# Comparing band gap and mean nearest-neighbour distance across crystals of space group P3m1

For 10 crystals of space group P3m1, the band gap and mean nearest-neighbour distance were calculated with r2SCAN+rVV10. The calculations were done in the unnamed code. The table shows the results. The mean atomic mass is not a calculated result. It follows directly from the chemical formula.

| crystal | band gap (eV) | mean atomic mass (u) | mean nearest-neighbour distance (Å) |
|---|---|---|---|
| Zn5CdS6 | 2.16 | 52.6 | 2.34 |
| ZrPbN2 | 1.23 | 81.6 | 2.13 |
| TiAsCl | 0.98 | 52.7 | 2.50 |
| W2MoTe6 | 0.95 | 136.6 | 2.72 |
| MoSeS | 0.22 | 69.0 | 2.46 |
| NbSeS | 0.00 | 68.0 | 2.53 |
| GeSn2Pb5 | 0.00 | 168.3 | 2.84 |
| AlGa3In2Sb6 | 0.00 | 99.7 | 2.68 |
| NbW3Te4Se4 | 0.00 | 122.6 | 2.62 |
| TiSnTe4 | 0.00 | 112.8 | 2.86 |

The mean band gap differs between two groups. It is 0.07 eV for the 3 crystals that contain selenium. It is 0.76 eV for the others. The columns for band gap and mean nearest-neighbour distance show a trend. The mean nearest-neighbour distance mostly decreases as the band gap increases. Comparing W2MoTe6 and NbSeS shows an exception. The band gap is larger for W2MoTe6 (0.95 eV) than for NbSeS (0.00 eV). The mean nearest-neighbour distance, however, is larger for W2MoTe6 (2.72 Å) than for NbSeS (2.53 Å).